**Crystals of four elements: maximum atomic spin moment and volume per atom**

The table below lists the maximum atomic spin moment and volume per atom of 6 crystals of four elements, all calculated with r2SCAN in VASP 6.6.1.

| crystal | structure | max. spin moment of an atom (μB) | volume per atom (Å³) |
|---|---|---|---|
| CoCu2SiS4 | I-42m | 2.3 | 17.527 |
| VTlAgF6 | F-43m | 1.0 | 17.118 |
| NaVAgF6 | F-43m | 1.0 | 16.394 |
| Ca2YRuO6 | C2/m | 2.1 | 12.967 |
| TaFePb2O6 | C2/m | 4.1 | 12.788 |
| AlGaOs4O8 | F-43m | 0.5 | 11.045 |

The volume per atom spans from 11.045 Å³ for AlGaOs4O8 up to 17.527 Å³ for CoCu2SiS4. Comparing the volume per atom with the maximum atomic spin moment row by row, no consistent pattern shows up. The mean volume per atom is 12.267 Å³ over the 3 crystals that contain oxygen and 17.013 Å³ over the others. Keep in mind that this kind of calculation says nothing about whether every one of these crystals can be made. Some are known only on paper.